Distance to the site's neighbours and substitution energy for germanium-doped crystals

The table below lists 11 germanium-doped crystals with their distance to the site's neighbours and substitution energy. All values were calculated with MACE-MPA-0 in MACE.

```
crystal     crystal structure                                                               defect  mean distance to neighbours (Å)  substitution energy (eV)
Ba3Nb2O8                 R-3m                                           Ge-doped, cell of 26 atoms                            1.789                     4.202
BN                          –                                    Ge-doped, sheet, cell of 32 atoms                            1.876                     4.070
Al3GaIn2N6                 Cm                                           Ge-doped, cell of 36 atoms                            1.906                     2.385
LaRhSi                  P2_13                                           Ge-doped, cell of 24 atoms                            2.433                     0.309
Ga3InP4                  Amm2                                           Ge-doped, cell of 32 atoms                            2.461                     0.694
Al4AsP3                 P-4m2  Ge-doped, +1.5% biaxial strain in the (001) plane, cell of 32 atoms                            2.463                     1.865
LaBiTeO2                 I4mm                                           Ge-doped, cell of 25 atoms                            2.466                     0.415
Al5GaAs6                   Cm                                           Ge-doped, cell of 36 atoms                            2.493                     1.403
Al3Ga4As7                  C2                                           Ge-doped, cell of 28 atoms                            2.498                     0.931
TiNiSi4                  R-3m                                           Ge-doped, cell of 24 atoms                            2.552                     0.271
NbSi2                  I4/mmm                                           Ge-doped, cell of 27 atoms                            2.720                     0.310
```

On the whole, a higher substitution energy goes with a smaller distance to the site's neighbours in this table. Expect some exceptions. The tendency does not hold for Ge-doped Al5GaAs6 and Ge-doped LaRhSi. The substitution energy of Ge-doped Al5GaAs6 is 1.403 eV and that of Ge-doped LaRhSi is 0.309 eV, but the distance to the site's neighbours of Ge-doped Al5GaAs6 (2.493 Å) is larger than that of Ge-doped LaRhSi (2.433 Å). Taking only the 3 crystals that contain silicon, the mean substitution energy comes to 0.297 eV. The rest of the table gives 1.996 eV.

We consider neutral defects only, with energies for atoms exchanged with the pure elements.